Table of mean nearest-neighbour distance, band gap, ionisation energy and surface energy for films that contain arsenic

Listed here are 18 films that contain arsenic with their mean nearest-neighbour distance, band gap, ionisation energy and surface energy, all calculated with r2SCAN using VASP.

| crystal | crystal structure | film | mean nearest-neighbour distance (Å) | band gap (eV) | ionisation energy (eV) | surface energy (J/m²) |
|---|---|---|---|---|---|---|
| PbSbAsO6(11-20) | P312 | 7.8 Å | 1.8889 | 3.08 | 7.5 | 1.0 |
| Ga3InAs2P2(010) | Cm | 8.0 Å | 2.3853 | 1.44 | 5.4 | 0.7 |
| Al2BAsP2(100) | Imm2 | 9.2 Å | 2.1152 | 1.17 | 5.7 | 1.0 |
| Al4SbAs2P(11-20) | P3m1 | 6.1 Å | 2.4200 | 0.99 | 5.4 | 0.7 |
| AlAs(110) | zinc blende | 4.1 Å | 2.3830 | 2.36 | 6.0 | 0.7 |
| Ga6SbAs5(10-10) | P31m | 12.1 Å | 2.4484 | 1.29 | 5.1 | 0.6 |
| GaIn2SbAs2(100) | Imm2 | 6.5 Å | 2.5540 | 0.63 | 5.1 | 0.6 |
| Al3BiSbAs(11-20) | P3m1 | 6.4 Å | 2.5717 | 0.32 | 5.1 | 0.6 |
| In2SbAs(11-20) | P3m1 | 6.7 Å | 2.6808 | 0.98 | 5.2 | 0.4 |
| BaCdAsF(100) | P4/nmm | 8.8 Å | 2.6180 | 1.25 | 3.6 | 0.7 |
| Al4As3P(010) | Cm | 7.9 Å | 2.3797 | 2.13 | 5.9 | 0.8 |
| SrZnAsF(100) | P4/nmm | 6.1 Å | 2.4209 | 0.82 | 3.6 | 0.8 |
| In3As2P(100) | I-4m2 | 4.3 Å | 2.5424 | 1.81 | 5.3 | 0.5 |
| Ga3Sb2As(100) | I-4m2 | 4.2 Å | 2.5128 | 1.00 | 5.0 | 0.5 |
| GaB2As3(100) | Imm2 | 7.2 Å | 2.1095 | 0.69 | 5.3 | 0.9 |
| In2AsP(11-20) | R3m | 10.6 Å | 2.5707 | 1.19 | 5.2 | 0.6 |
| Ga3In2As4P(11-20) | R3m | 8.2 Å | 2.4457 | 1.41 | 5.3 | 0.6 |
| GaAs(11-20) | wurtzite | 4.1 Å | 2.3883 | 2.08 | 5.8 | 0.5 |

Where the band gap is larger, the ionisation energy is generally higher too. BaCdAsF(100) is an exception: its band gap is larger than that of GaB2As3(100) (1.25 eV against 0.69 eV), yet its ionisation energy is lower (3.6 eV against 5.3 eV).

The comparison of Ga6SbAs5(10-10) with Al4SbAs2P(11-20) gives a further exception. The band gap is 1.29 eV for Ga6SbAs5(10-10) and 0.99 eV for Al4SbAs2P(11-20), so Ga6SbAs5(10-10) has the larger band gap, yet its ionisation energy of 5.1 eV is lower than the value of 5.4 eV for Al4SbAs2P(11-20). The values of band gap span the interval between Al3BiSbAs(11-20), with 0.32 eV, and PbSbAsO6(11-20), with 3.08 eV.